For 12 sheets that contain gallium the calculated energy above the bulk, layer spacing and mean nearest-neighbour distance are given below. The calculations used MACE-MPA-0+D3(BJ) and were run in MACE 0.3.16.

| crystal | form | energy above the bulk (J/m²) | layer spacing (Å) | mean nearest-neighbour distance (Å) |
|---|---|---|---|---|
| GaS | 3 layers | 0.33 | 7.93 | 2.3428 |
| GaInS3 | 2 layers | 0.35 | 9.43 | 2.3408 |
| Ga2SeS | 4 layers | 0.37 | 8.00 | 2.4066 |
| Ga4TeSe3 | 2 layers | 0.35 | 8.02 | 2.4800 |
| GaInSe2 | 3 layers | 0.31 | 8.32 | 2.5771 |
| GaInSeS | 4 layers | 0.33 | 8.17 | 2.5219 |
| GaTe | 2 layers | 0.34 | 7.26 | 2.5532 |
| Ga2NiS4 | 2 layers | 0.32 | 11.92 | 2.2809 |
| GaInS2 | 3 layers | 0.33 | 8.14 | 2.4517 |
| Al2GaInTeSe3 | 4 layers | 0.26 | 8.21 | 2.5019 |
| Al2GaTe3 | 2 layers | 0.27 | 7.65 | 2.5786 |
| GaTlTeSe | 4 layers | 0.45 | 8.55 | 2.6320 |

Knowing the mean nearest-neighbour distance of a crystal here says little about its layer spacing. Ga2NiS4 has the largest layer spacing here, at 11.92 Å, and GaTe the smallest, at 7.26 Å.